Computed band gap and shear modulus of selected crystals of space group P6_3/mmc

For 9 crystals of space group P6_3/mmc, the band gap and shear modulus were calculated with GPAW at the LDA level and are given in the table.

| crystal | band gap (eV) | shear modulus (GPa) |
|---|---|---|
| MoS2 | 0.7 | 46.2 |
| BaLiAs | 0.7 | 30.9 |
| WSe2 | 0.8 | 43.3 |
| KNbO2 | 1.2 | 106.3 |
| WS2 | 0.8 | 48.9 |
| BaAgAs | 0.0 | 35.0 |
| BP | 0.0 | 48.7 |
| NaF | 5.5 | 14.0 |
| SrAgAs | 0.0 | 38.3 |

A clear trend of the shear modulus with the band gap is not found for these crystals.